Here we look at 7 films with (0001) faces that contain aluminium. Their density of states near the Fermi level, work function, mean nearest-neighbour distance and surface energy were calculated in GPAW 26.7.0 with PBEsol, and the table below shows the results.

| crystal | crystal structure | film | DOS within 0.2 eV of the Fermi level (states/eV per atom) | work function (eV) | mean nearest-neighbour distance (Å) | surface energy (J/m²) |
|---|---|---|---|---|---|---|
| ZnAlGa(0001) | R-3m | 20.6 Å | 0.3 | 4.248 | 2.5570 | 0.704 |
| Al(0001) | P6_3/mmc | 16.5 Å | 0.4 | 4.175 | 2.8264 | 0.963 |
| Al3Cu2(0001) | P-3m1 | 15.0 Å | 0.3 | 4.286 | 2.4792 | 1.337 |
| LuAl3(0001) | P6_3/mmc | 9.2 Å | 0.6 | 4.078 | 2.8270 | 1.378 |
| YAl3(0001) | P6_3/mmc | 9.1 Å | 0.7 | 3.879 | 2.8360 | 1.385 |
| Sc3Al(0001) | P6_3/mmc | 9.9 Å | 1.6 | 3.793 | 2.9883 | 1.419 |
| Li3Al2(0001) | R-3m | 14.0 Å | 0.4 | 4.212 | 2.6892 | 2.009 |

The mean nearest-neighbour distance ranges from 2.4792 Å for Al3Cu2(0001) up to 2.9883 Å for Sc3Al(0001). Here the relation is strict: the order of the crystals by work function is exactly their order by mean nearest-neighbour distance turned around.